Crystals that contain titanium compared by minimum direct gaps

For a first look at crystals that contain titanium, the table shows the minimum direct gaps of 12 of them, as calculated with PBEsol in SIESTA. Keep in mind that the structures were first relaxed with r2SCAN, and only then were the values calculated with another method. Unlike the other columns, the mean atomic mass is not calculated from the crystal structure but from the formula alone.

| crystal | structure | mean atomic mass (u) | minimum direct gap (eV) |
|---|---|---|---|
| HfTiSi2O8 | Pmmm | 34.21 | 1.42 |
| Sr2CaTi3O9 | P4/mmm | 33.53 | 2.23 |
| Hf2TiGeO8 | P2 | 50.46 | 3.00 |
| LiLaTi2O6 | I-42m | 33.76 | 2.05 |
| TiSi3O8 | P-4m2 | 21.68 | 4.25 |
| ZrTiO4 | P2/c | 33.85 | 3.32 |
| TiAl2PbO6 | R32 | 40.50 | 1.20 |
| HfTiPb2O6 | Amm2 | 73.68 | 2.68 |
| Zr2TiO6 | P-3m1 | 36.26 | 2.07 |
| Sr2TiSnO6 | P4/mmm | 43.78 | 2.99 |
| Sr2ZrTiO6 | P4/mmm | 41.03 | 2.39 |
| KLaTi2O6 | P4/mmm | 36.97 | 2.04 |

Of all the crystals in the table, TiSi3O8 has the largest minimum direct gap, 4.25 eV, and TiAl2PbO6 has the smallest, 1.20 eV. For this set of crystals, there is no clear link between the minimum direct gap and the mean atomic mass.